### Point defects in crystals that contain magnesium: maximum shift of a host atom, defect formation energy and outward shift of the neighbours from calculations

The table below lists 13 point defects in crystals that contain magnesium with their maximum shift of a host atom, defect formation energy and outward shift of the neighbours. All of these values come from PBE+D3(BJ) calculations run in VASP 6.6.1.

```
crystal    crystal structure                                             defect  max. shift of a host atom (Å)  defect formation energy (eV)  mean outward shift of neighbours (Å)
Mg2ZnO3                P-3m1         O vacancy (next to 6 Mg), cell of 23 atoms                           0.01                           6.9                                 0.009
MgSn2O3               P2_1/m  Mg-on-Sn antisite (site 1 of 2), cell of 24 atoms                           0.05                          -1.9                                -0.005
Mg3H4O5                P-3m1          H vacancy (site 2 of 2), cell of 47 atoms                           0.43                           2.9                                -0.196
Mg3Cl5F                 P3m1                        F vacancy, cell of 35 atoms                           0.10                           6.3                                 0.085
MgPbI4                 P-3m1                       Pb vacancy, cell of 23 atoms                           0.21                           3.1                                -0.201
Mg3H4Se5               P-3m1          H vacancy (site 2 of 2), cell of 35 atoms                           0.56                           0.9                                -0.274
Mg4H2O5                P-3m1          O vacancy (site 2 of 3), cell of 43 atoms                           0.95                           3.9                                -0.951
MgPbO2                  P4mm                       Pb vacancy, cell of 31 atoms                           1.05                           2.7                                 0.557
MgSiO3                   R3c                       Si vacancy, cell of 39 atoms                           0.28                          13.3                                 0.192
MgAl2SiO6              P-3m1                Mg-on-Si antisite, cell of 40 atoms                           0.17                           2.3                                 0.154
MgI2               CdI2 type                       Mg vacancy, cell of 26 atoms                           0.04                           0.6                                 0.040
MgPb3I8                 P2/m         Pb vacancy (site 2 of 2), cell of 23 atoms                           0.15                           3.4                                -0.003
MgHgI4                P2_1/m          I vacancy (site 3 of 4), cell of 23 atoms                           2.10                           2.4                                 1.624
```

Of all the crystals here, the I vacancy in MgHgI4 has the largest maximum shift of a host atom, at 2.10 Å, and the O vacancy in Mg2ZnO3 has the smallest, at 0.01 Å. Sorting by maximum shift of a host atom tells you little about the outward shift of the neighbours. The two don't follow each other in any obvious way in this set. We treat the defects as neutral, and the energies refer to exchanging atoms with the pure elements.